Below are 7 selenium-doped crystals with their distance to the site's neighbours and gap between filled and empty levels, all calculated with rev-vdW-DF2 using VASP.

| crystal | crystal structure | defect | mean distance to neighbours (Å) | gap between filled and empty levels (eV) |
|---|---|---|---|---|
| ZnPS3 | C2/m | Se-doped, cell of 30 atoms | 2.210 | 1.812 |
| GeSnS2 | Pmn2_1 | Se-doped, cell of 32 atoms | 2.773 | 0.722 |
| WMoTe3S | P3m1 | Se-doped, cell of 24 atoms | 2.541 | 0.441 |
| GeSb2S4 | R3m | Se-doped, cell of 28 atoms | 2.785 | 0.267 |
| WTe2 | P6_3/mmc | Se-doped, cell of 24 atoms | 2.563 | 0.788 |
| WMo3S8 | Pmm2 | Se-doped, cell of 24 atoms | 2.532 | 0.826 |
| SnSb2Te2S2 | R3m | Se-doped, cell of 28 atoms | 2.804 | 0.113 |

Crystals with a larger gap between filled and empty levels mostly have a smaller distance to the site's neighbours. The tendency does not hold for Se-doped GeSnS2 against Se-doped WMoTe3S. With a gap between filled and empty levels of 0.722 eV against 0.441 eV, Se-doped GeSnS2 still has a distance to the site's neighbours of 2.773 Å, which is larger than the 2.541 Å of Se-doped WMoTe3S. The largest gap between filled and empty levels belongs to Se-doped ZnPS3, at 1.812 eV, and the smallest gap between filled and empty levels to Se-doped SnSb2Te2S2, at 0.113 eV.